This table covers 13 point defects in crystals that contain gallium. Its columns hold the outward shift of the neighbours and maximum shift of a host atom, which we obtain from PBE calculations in VASP.

| crystal | crystal structure | defect | mean outward shift of neighbours (Å) | max. shift of a host atom (Å) |
|---|---|---|---|---|
| GaCuS2 | P3m1 | S vacancy (next to 3 Cu and 1 Ga), −4.5% biaxial strain in the (0001) plane, cell of 35 atoms | -0.7 | 0.84 |
| Al2GaAs2P | P3m1 | As vacancy (next to 3 Al and 1 Ga), +1.5% biaxial strain in the (0001) plane, cell of 23 atoms | -0.1 | 0.48 |
| Al2GaInN4 | P-42m | N-on-Al antisite, cell of 32 atoms | 0.1 | 0.38 |
| Al3Ga2Sb4As | R3m | Sb-on-Al antisite (site 2 of 3), cell of 30 atoms | 0.3 | 0.32 |
| Al3Ga2Sb5 | R3m | Sb-on-Ga antisite (site 1 of 2), cell of 30 atoms | 0.3 | 0.32 |
| Al3GaSb4 | Cm | Sb-on-Al antisite (site 3 of 3), cell of 32 atoms | 0.3 | 0.28 |
| Ga2SbP | P-4m2 | Sb-on-P antisite, cell of 32 atoms | 0.2 | 0.22 |
| YAl2GaN4 | P3m1 | N vacancy (next to 3 Al and 1 Ga), cell of 31 atoms | 0.0 | 0.19 |
| Al2GaIn2Sb5 | R3m | In-on-Al antisite (site 1 of 2), cell of 30 atoms | 0.1 | 0.14 |
| GaIn4As2P3 | Cm | P-on-As antisite (site 2 of 2), cell of 30 atoms | -0.1 | 0.07 |
| GaIn2Sb2As | Pm | Ga-on-As antisite (next to 4 In), cell of 24 atoms | 0.0 | 0.07 |
| GaP | zinc blende | Ga-on-P antisite, cell of 32 atoms | 0.1 | 0.07 |
| GaAlSb2 | Cm | Al-on-Ga antisite, −1.5% biaxial strain in the (11-20) plane, cell of 32 atoms | 0.0 | 0.01 |

The maximum shift of a host atom is largest for the S vacancy in GaCuS2 and smallest for the Al-on-Ga antisite in GaAlSb2: 0.84 Å against 0.01 Å. The outward shift of the neighbours does not follow the maximum shift of a host atom in any clear way across these crystals.